### Films with (001) faces compared by density of states near the Fermi level, net spin moment per atom and work function

For 6 films with (001) faces, the following table gives the density of states near the Fermi level, net spin moment per atom and work function. All values were calculated with r2SCAN, using the unnamed code. Before these calculations, the structures were relaxed with PBEsol.

```
crystal,crystal structure,film,DOS within 0.2 eV of the Fermi level (states/eV per atom),net moment per atom (μB),work function (eV)
Ni2Pt(001),Immm,15.5 Å,1.14,0.699,4.362
MnSe2(001),Pa-3,8.7 Å,0.49,0.910,4.785
CoRh(001),C2/m,3.9 Å,0.96,1.567,4.702
Co(001),fcc,13.9 Å,0.67,1.833,4.394
Mn4Fe9Co2(001),–,"13 Å, Co at the surface",0.83,2.024,4.206
FeCo(001),Imma,4.0 Å,0.67,2.322,4.760
```

As a rule, though not always, the crystals whose density of states near the Fermi level is higher are those whose work function is smaller. An exception is Ni2Pt(001): its density of states near the Fermi level is higher than that of Mn4Fe9Co2(001) (1.14 states/eV per atom against 0.83 states/eV per atom), yet its work function is larger (4.362 eV against 4.206 eV).